For 10 crystals that contain lithium, minimum direct gaps were calculated with PBE using FLEUR MaX-R8.1. The results are listed below. Structural relaxation was done separately, with PBEsol, before these runs. The mean atomic mass column is derived from the formula and was not calculated.

\begin{tabular}{lrr}
\hline
crystal & minimum direct gap (eV) & mean atomic mass (u) \\
\hline
LiZnAs (half-Heusler) & 0.75 & 49.08 \\
LiCuBrF (P3m1) & 0.88 & 42.35 \\
LiScS2 (P-6m2) & 1.05 & 29.00 \\
LiNbO2 (P6\_3/mmc) & 1.68 & 32.96 \\
Li4AgF5 (I4/mmm) & 2.67 & 23.06 \\
KLiH2S2 (P-4m2) & 3.12 & 18.70 \\
LiBrF6 (R-3) & 3.79 & 25.10 \\
Li6HS2Cl (C2) & 3.94 & 14.22 \\
CaLi2GeO4 (I-42m) & 4.49 & 23.82 \\
Na2LiScF6 (Fm-3m) & 6.24 & 21.19 \\
\hline
\end{tabular}

Values of minimum direct gap range from 0.75 eV for LiZnAs to 6.24 eV for Na2LiScF6. In most pairs of crystals, the one with the higher mean atomic mass has the smaller minimum direct gap. The tendency does not hold for CaLi2GeO4 and KLiH2S2. With mean atomic mass values of 23.82 u and 18.70 u, the minimum direct gap of CaLi2GeO4 is larger: 4.49 eV against 3.12 eV. Some of these crystals exist only on paper. Calculations of this kind cannot show whether all of them can be made.